### The longitudinal speed of sound, mean nearest-neighbour distance, formation energy and transverse speed of sound of crystals of space group Pm

Here I collect 15 crystals of space group Pm together with their longitudinal speed of sound, mean nearest-neighbour distance, formation energy and transverse speed of sound. All values come from my own MACE-MPA-0+D3(BJ) calculations in MACE 0.3.16.

| crystal | longitudinal speed of sound (km/s) | mean nearest-neighbour distance (Å) | formation energy (eV/atom) | transverse speed of sound (km/s) |
|---|---|---|---|---|
| LiInBiSb7Te14 | 3.0 | 2.997 | -0.223 | 1.643 |
| Na2Sb2Te3Se | 3.3 | 2.993 | -0.519 | 1.830 |
| ZnCd4HgS6 | 3.9 | 2.472 | -0.623 | 1.708 |
| AlGa2InSbP3 | 5.0 | 2.418 | -0.255 | 2.568 |
| Al4GaIn5P10 | 5.8 | 2.415 | -0.329 | 3.056 |
| Al2Ga2InP5 | 6.2 | 2.375 | -0.411 | 3.321 |
| Sc2AlGaIn2N6 | 7.6 | 2.157 | -0.877 | 4.243 |
| Cs3RbAs4O8 | 2.6 | 2.074 | -1.682 | 1.393 |
| MgZn2Sn3O6 | 4.3 | 2.035 | -1.525 | 2.140 |
| MgGa2In2CdO8 | 5.8 | 2.019 | -1.965 | 2.745 |
| Mg2Zn5CdO8 | 5.8 | 1.990 | -1.820 | 2.675 |
| Mg2Zn4Ga3InO12 | 6.1 | 1.969 | -1.928 | 2.763 |
| LiScNbAlO6 | 6.8 | 1.894 | -2.978 | 3.706 |
| ZnGa6SiN8 | 7.2 | 1.887 | -0.671 | 4.149 |
| SiGe2SnO8 | 8.2 | 1.871 | -2.088 | 4.703 |

As a rough rule, the higher the formation energy, the larger the mean nearest-neighbour distance, with some exceptions. Not every pair fits. For ZnGa6SiN8 and MgGa2In2CdO8 the formation energy is -0.671 eV/atom and -1.965 eV/atom, the mean nearest-neighbour distance 1.887 Å and 2.019 Å, so ZnGa6SiN8 has the smaller mean nearest-neighbour distance in spite of its higher formation energy. Of the crystals in the table, LiInBiSb7Te14 has the highest formation energy (-0.223 eV/atom) and LiScNbAlO6 the lowest (-2.978 eV/atom).